Maximum zone-centre phonon frequency without LO shift, elastic constant C11, elastic constant C12 and longitudinal speed of sound across crystals that contain lead

The table below lists maximum zone-centre phonon frequency without LO shift, elastic constant C11, elastic constant C12 and longitudinal speed of sound for 12 crystals that contain lead. These are calculated values, obtained with PBEsol using the unnamed code.

```
crystal                max. phonon at Γ, no LO shift (cm⁻¹)  C11 (GPa)  C12 (GPa)  longitudinal speed of sound (km/s)
Pb5Br8Cl2 (P4/n)                                     187.20         63      30.46                               2.783
BaGe2PbO6 (P4/mmm)                                   615.59        274     118.28                               6.211
SrHf2PbO6 (P4/mmm)                                   780.56        353      83.50                               5.801
RePbF6 (R-3m)                                        617.50         72      62.19                               3.196
La5Pb3Br (P6_3/mcm)                                  168.49        110      41.73                               3.398
GePb (wurtzite)                                      185.50         69      29.28                               3.034
Si11Pb (P3m1)                                        488.23        142      54.10                               6.429
BaTa2Al2Pb3O12 (I4mm)                                919.59        346     116.07                               5.987
LaAuPb (P6_3mc)                                      136.42        130      72.05                               3.232
Hg3PbTe4 (P-43m)                                     120.36         43      33.44                               2.404
LiRePb2O6 (Fm-3m)                                    819.69        144      88.72                               4.123
Ti2SnPbO6 (P4/mmm)                                   709.89        319     127.35                               6.652
```

At the top end of the longitudinal speed of sound column sits Ti2SnPbO6 with 6.652 km/s. At the bottom end sits Hg3PbTe4 with 2.404 km/s. Crystals with a higher elastic constant C11 tend to have a higher longitudinal speed of sound as well, though this is a tendency rather than a strict rule.

SrHf2PbO6 and Si11Pb are a case where the trend breaks. Although SrHf2PbO6 has the higher elastic constant C11, at 353 GPa versus 142 GPa, its longitudinal speed of sound is lower, at 5.801 km/s versus 6.429 km/s. The 5 crystals that contain oxygen have a mean longitudinal speed of sound of 5.755 km/s, while the rest average 3.497 km/s. Compare Si11Pb with LiRePb2O6: the elastic constant C11 is 142 GPa versus 144 GPa, nearly equal, but the longitudinal speed of sound is 6.429 km/s versus 4.123 km/s. Calculations of this kind do not tell us whether all of these crystals can actually be made, and some of them exist only on paper.